Calculated outward shift of the neighbours and maximum shift of a host atom of point defects in crystals that contain aluminium

Outward shift of the neighbours and maximum shift of a host atom, calculated with PBEsol in VASP 6.6.1, for 10 point defects in crystals that contain aluminium. Values are below.

\begin{tabular}{lrrrr}
\hline
crystal & crystal structure & defect & mean outward shift of neighbours (Å) & max. shift of a host atom (Å) \\
\hline
AlIn2Sb3 & P3m1 & Sb vacancy (next to 3 Al and 1 In), cell of 23 atoms & -0.38 & 1.40 \\
AlGa4As5 & R3m & As vacancy (site 4 of 5), cell of 29 atoms & -0.27 & 0.62 \\
Al4CoNiRu2 & R-3m & Co-on-Ni antisite, cell of 32 atoms & -0.03 & 0.03 \\
MgAl2 & cubic Laves & Al-on-Mg antisite, cell of 48 atoms & -0.02 & 0.03 \\
GaAl3N4 & Pm-3m & Ga-on-Al antisite, cell of 32 atoms & 0.03 & 0.04 \\
AlAs & zinc blende & Al-on-As antisite, cell of 32 atoms & 0.10 & 0.10 \\
AlGa3P2N2 & P3m1 & Ga vacancy (site 1 of 3), cell of 31 atoms & 0.12 & 0.44 \\
Al3In2As5 & R3m & As-on-Al antisite (site 3 of 3), cell of 30 atoms & 0.12 & 0.16 \\
AlBN2 & P3m1 & N vacancy (1-fold site), cell of 35 atoms & 0.16 & 0.16 \\
Al5GaN6 & P31m & Al vacancy (site 2 of 2), cell of 35 atoms & 0.19 & 0.20 \\
\hline
\end{tabular}

Sorting by maximum shift of a host atom says little about outward shift of the neighbours here. Mean outward shift of the neighbours for the 4 crystals that contain nitrogen: 0.12 Å. For the rest: -0.08 Å.